Computed substitution energy and density of states near the Fermi level for point defects in crystals that contain nitrogen

This memo reports the substitution energy and density of states near the Fermi level of 7 point defects in crystals that contain nitrogen. All values were calculated with PBEsol using GPAW 26.7.0.

```
crystal  crystal structure                                                                defect  substitution energy (eV)  DOS within 0.4 eV of the Fermi level (states/eV per atom)
Nb2CN                 Amm2                                             P-doped, cell of 24 atoms                       1.6                                                      0.404
ZrTiVN3               P3m1                                             C-doped, cell of 24 atoms                       1.3                                                      0.450
NbW2CN2              P-6m2  Bi-doped, −2.4% biaxial strain in the (0001) plane, cell of 24 atoms                       7.8                                                      0.300
TaWCN                 Pmm2                                            Se-doped, cell of 32 atoms                       3.6                                                      0.135
TaNb2N3               Cmcm                                             H-doped, cell of 24 atoms                       3.1                                                      0.340
Zr2CN                 R-3m                                             O-doped, cell of 28 atoms                      -3.7                                                      0.253
WMoN2                 Pmm2                                            Bi-doped, cell of 32 atoms                       4.1                                                      0.465
```

At 7.8 eV, the substitution energy of Bi-doped NbW2CN2 is the highest in this set. That of O-doped Zr2CN, at -3.7 eV, is the lowest. No clear relation between substitution energy and density of states near the Fermi level is apparent in this table. For the 3 crystals in the table that contain tungsten, the mean substitution energy amounts to 5.2 eV. The remaining crystals average 0.6 eV. The defects are neutral, and their energies refer to atoms exchanged with the pure elements.